Listed below are the distance to the site's neighbours, change in volume per atom and substitution energy of 9 hafnium-doped crystals. The numbers come from calculations with MACE-MPA-0+D3(BJ) as the method and MACE as the code.

| crystal | crystal structure | defect | mean distance to neighbours (Å) | change in volume (%) | substitution energy (eV) |
|---|---|---|---|---|---|
| SbAs3Te3Se3 | P1 | Hf-doped, cell of 30 atoms | 2.7910 | 2.0 | -2.689 |
| YPtSb | half-Heusler | Hf-doped, cell of 24 atoms | 2.6752 | -1.1 | 0.672 |
| ZrSn2Se2S4 | P3m1 | Hf-doped, cell of 36 atoms | 2.6004 | -0.2 | -0.108 |
| SnS2 | CdI2 type | Hf-doped, cell of 27 atoms | 2.5503 | -0.1 | -3.129 |
| Ga4In2AsP5 | Cm | Hf-doped, cell of 24 atoms | 2.4911 | -0.8 | -0.173 |
| BiSI | Pnma | Hf-doped, cell of 24 atoms | 2.4350 | 0.4 | -1.945 |
| BaSrZr2O6 | I-42m | Hf-doped, cell of 40 atoms | 2.0925 | -0.4 | -0.763 |
| Ga2O3 | C2/m | Hf-doped, cell of 30 atoms | 2.0864 | 2.6 | -4.098 |
| Ba2ZrTiO6 | Fm-3m | Hf-doped, cell of 40 atoms | 2.0631 | 1.8 | -1.349 |

Of all crystals in the table, Hf-doped YPtSb has the highest substitution energy, at 0.672 eV, and Hf-doped Ga2O3 the lowest, at -4.098 eV. Crystals with a larger change in volume per atom tend to have a lower substitution energy. The tendency does not hold for Hf-doped Ba2ZrTiO6 compared with Hf-doped SnS2. With 1.8 % its change in volume per atom is larger than the -0.1 % of Hf-doped SnS2, while its substitution energy of -1.349 eV is higher than -3.129 eV.